**Values of band gaps on the k-point mesh in a set of crystals that contain cobalt**

The table lists the band gaps on the k-point mesh of 13 crystals that contain cobalt, calculated with r2SCAN in VASP. Crystal structures were taken from earlier PBE+U relaxations. Zero stands for any gap under 0.1 eV. Unlike the calculated columns, the mean atomic mass comes from the formula.

```
crystal       structure  gap on the k-point mesh (eV)  mean atomic mass (u)
Sr3Nb2CoO9           C2                          0.00                 43.44
CoSnF4       P2_12_12_1                          1.77                 42.27
CsNb2CoO7        Pmc2_1                          0.78                 44.51
Co3Ni9O16         P-4m2                          0.00                 34.32
Sr3CoO4F         I4/mcm                          0.86                 44.98
LiCr3Co2O8          R3m                          0.00                 29.20
MgV2CoO7             C2                          1.33                 27.01
CrCoRuO4           Imma                          0.00                 39.43
Mn4CdCoO8         F-43m                          0.00                 37.08
Ba6Y2Co4O15          C2                          0.72                 54.72
MgGaCoO4           Imma                          1.80                 30.99
Na3Cr2Co2O8        Pmmn                          0.00                 27.92
TbCoO3             Pnma                          0.92                 53.17
```

The mean band gap on the k-point mesh is 0.00 eV among the 3 crystals that contain chromium and 0.82 eV among the rest. Compared across the table, mean atomic mass and band gap on the k-point mesh follow no evident pattern.